**Results on surface energy, minimum direct gap and ionisation energy for films with (11-20) faces**

The table below lists the surface energy, minimum direct gap and ionisation energy of 16 films with (11-20) faces, as calculated with PBEsol in GPAW.

```
crystal           crystal structure    film  surface energy (J/m²)  minimum direct gap (eV)  ionisation energy (eV)
LiGaS2(11-20)                  P3m1   3.8 Å                  0.288                    3.173                    6.57
AlH3(11-20)                    R-3c   8.8 Å                  0.708                    2.479                    6.43
MgZn2HgS4(11-20)               P3m1   5.9 Å                  0.444                    2.233                    6.11
Mg3Se2S(11-20)                 P3m1   6.2 Å                  0.558                    2.755                    5.97
NaTlF2(11-20)                  R-3m   3.5 Å                  0.161                    4.130                    5.96
GaCuS2(11-20)                  P3m1   3.7 Å                  0.322                    1.898                    5.55
In3AsP2(11-20)                 P3m1   4.2 Å                  0.525                    1.756                    5.30
GaAlAs2(11-20)                  R3m  16.1 Å                  0.765                    1.139                    5.14
MgSnAs2(11-20)                  R3m   8.6 Å                  0.531                    0.588                    5.13
Sc2TeSeO(11-20)                 R3m   5.5 Å                  0.627                    1.422                    5.08
In2SbP(11-20)                   R3m   6.6 Å                  0.518                    0.529                    4.88
NaBiSeS(11-20)                  R3m   4.1 Å                  0.310                    2.332                    4.85
GaInSbP(11-20)                 P3m1   8.4 Å                  0.303                    1.073                    4.76
GeSe(11-20)                     R3m   9.8 Å                  0.403                    0.730                    4.74
NaScO2(11-20)                  R-3m   4.7 Å                  1.738                    2.534                    4.30
Cs2PtC2(11-20)                P-3m1   5.6 Å                  0.187                    1.204                    1.34
```

Within this set of crystals, the surface energy gives no reliable indication of the minimum direct gap. The surface energy ranges from 0.161 J/m² for NaTlF2(11-20) to 1.738 J/m² for NaScO2(11-20).